Below are mean nearest-neighbour distance, work function and density of states near the Fermi level of 7 films with (110) faces. All values were calculated in the unnamed code with r2SCAN+D3(BJ)-ATM.

| crystal | crystal structure | film | mean nearest-neighbour distance (Å) | work function (eV) | DOS within 0.2 eV of the Fermi level (states/eV per atom) |
|---|---|---|---|---|---|
| ZrTiC2(110) | P4/mmm | 15.9 Å | 2.2146 | 4.1 | 0.14 |
| VO2(110) | P4_2/mnm | 12.8 Å | 1.8268 | 5.7 | 0.29 |
| Sc5As4Se(110) | I4/m | 6.0 Å | 2.6062 | 3.8 | 0.39 |
| IrO2(110) | Pa-3 | 8.6 Å | 1.9438 | 5.3 | 0.64 |
| Mo(110) | bcc | 11.1 Å | 2.6536 | 4.5 | 0.72 |
| TiAl2Ag(110) | P4/mmm | 6.1 Å | 2.7637 | 4.3 | 0.85 |
| PdPt2(110) | I4/mmm | 7.8 Å | 2.7238 | 5.5 | 1.66 |

The mean nearest-neighbour distance ranges from 1.8268 Å for VO2(110) to 2.7637 Å for TiAl2Ag(110). Crystals with a higher density of states near the Fermi level mostly have a larger mean nearest-neighbour distance. Compared with ZrTiC2(110), VO2(110) has the higher density of states near the Fermi level (0.29 states/eV per atom against 0.14 states/eV per atom), yet its mean nearest-neighbour distance of 1.8268 Å is smaller than the 2.2146 Å of ZrTiC2(110).